### Calculated electron affinity, ionisation energy and minimum direct gap of films that contain lutetium

Here we have 16 films that contain lutetium. For each one the table gives the electron affinity, ionisation energy and minimum direct gap. These are calculated values, from PBEsol runs in GPAW.

| crystal | crystal structure | film | electron affinity (eV) | ionisation energy (eV) | minimum direct gap (eV) |
|---|---|---|---|---|---|
| LuF3(11-20) | P-3m1 | 5.8 Å | 1.69 | 7.5 | 5.8 |
| LuPO4(110) | I4_1/amd | 4.8 Å | 3.16 | 7.5 | 4.4 |
| LuNbO4(001) | P2/c | 5.2 Å | 3.37 | 7.3 | 4.0 |
| LuYO3(11-20) | P6_3/mmc | 3.6 Å | 2.09 | 5.2 | 3.1 |
| LaLuO3(001) | Pnma | 5.8 Å | 2.28 | 5.3 | 3.1 |
| LaLuY2O6(010) | – | 8 Å, Lu at the surface | 1.98 | 4.6 | 2.9 |
| LuAgSe2(001) | P2_12_12_1 | 6.7 Å | 4.04 | 6.1 | 2.3 |
| CsLuS2(11-20) | P6_3/mmc | 5.9 Å | 2.00 | 3.8 | 1.8 |
| LuCuS2(11-20) | P3m1 | 7.6 Å | 3.06 | 4.7 | 1.8 |
| Li2LuBiS4(010) | C2/m | 9.6 Å | 3.87 | 5.0 | 1.3 |
| Lu2BiP(11-20) | R-3m | 4.0 Å | 3.80 | 4.5 | 0.9 |
| LaLuCO(11-20) | R3m | 7.1 Å | 2.01 | 2.7 | 0.7 |
| LuYSc3N5(100) | – | 10 Å, Lu at the surface | 3.15 | 3.4 | 0.4 |
| LuScNi2Sb2(11-20) | R3m | 4.3 Å | 3.44 | 3.7 | 0.3 |
| LuNiP(110) | half-Heusler | 4.1 Å | 3.18 | 3.3 | 0.3 |
| LuNiSb(110) | half-Heusler | 4.4 Å | 3.42 | 3.6 | 0.2 |

Which crystal has the largest minimum direct gap? It is LuF3(11-20), at 5.8 eV. The smallest belongs to LuNiSb(110), at 0.2 eV. There is a trend here. As the minimum direct gap goes up, the ionisation energy tends to go up too. Expect some exceptions. The trend does not hold for every pair. Compare LaLuCO(11-20) with LuNiSb(110). The minimum direct gap of LaLuCO(11-20) is 0.7 eV, that of LuNiSb(110) is 0.2 eV. But the ionisation energy of LaLuCO(11-20) is lower, at 2.7 eV against 3.6 eV. Split the table in two. The 3 crystals that contain nickel have a mean minimum direct gap of 0.3 eV. The others have a mean of 2.5 eV.